## Minimum direct gap, electron affinity and ionisation energy of films with (110) faces: Calculated Values

Calculated with PBE0@PBE in GPAW 26.7.0, the minimum direct gap, electron affinity and ionisation energy of 9 films with (110) faces are collected in the table below. The crystal structures were relaxed beforehand with PBE.

```
crystal        crystal structure                     film  minimum direct gap (eV)  electron affinity (eV)  ionisation energy (eV)
SrS(110)               rock salt                    8.6 Å                    3.864                     1.4                   5.303
SrCO3(110)                  Pnma                    8.4 Å                    5.598                     1.6                   7.139
Na2HgO2(110)              I4/mmm                    7.4 Å                    4.282                     2.3                   6.509
SiGe(110)            zinc blende          6.0 Å, H-capped                    2.922                     2.6                   5.483
HfSiO4(110)             I4_1/amd                    4.7 Å                    6.453                     3.1                   9.504
InP(110)             zinc blende                   16.9 Å                    2.131                     3.8                   5.914
CsKSnCl6(110)              F-43m                   14.9 Å                    4.757                     3.9                   8.658
SnS(110)                    Pnma                    5.7 Å                    2.322                     3.9                   6.047
AlAs(110)                      –  10 Å, As at the surface                    2.610                     4.0                   6.105
```

- The ionisation energy ranges from 5.303 eV for SrS(110) to 9.504 eV for HfSiO4(110).
- The ionisation energy and the minimum direct gap mostly rise together across the table.
- Compare SnS(110) with SrS(110): the ionisation energy is 6.047 eV against 5.303 eV, while the minimum direct gap is 2.322 eV against 3.864 eV, so SnS(110) has the smaller minimum direct gap despite the higher ionisation energy.